### Crystals of three elements, band gaps

Here are 9 crystals of three elements. Their band gaps were calculated with r2SCAN0 in VASP. Relaxation was done separately, with HSE06+D3. The mean atomic mass is not a computed result, it follows from the formula.

| crystal | band gap (eV) | mean atomic mass (u) |
|---|---|---|
| Sb2Te2Se (R-3m) | 0.887 | 115.5 |
| Bi2Te2Se (R-3m) | 1.352 | 150.4 |
| AlGa3Te10 (P1) | 1.697 | 108.0 |
| AlGaTe5 (Cm) | 1.862 | 105.0 |
| Al3GaTe10 (P1) | 2.003 | 101.9 |
| AlIn3Se4 (Cm) | 2.488 | 85.9 |
| AlIn3Se4 (P1) | 2.511 | 85.9 |
| H7C11N (P2_1/c) | 3.683 | 8.1 |
| FeC5O5 (C2/c) | 5.842 | 17.8 |

FeC5O5 tops the table in band gap with 5.842 eV, while Sb2Te2Se sits at the bottom with 0.887 eV. Where the band gap is larger, the mean atomic mass is mostly lower. An exception: Bi2Te2Se has a larger band gap than Sb2Te2Se (1.352 eV, 0.887 eV), and still its mean atomic mass is higher (150.4 u, 115.5 u).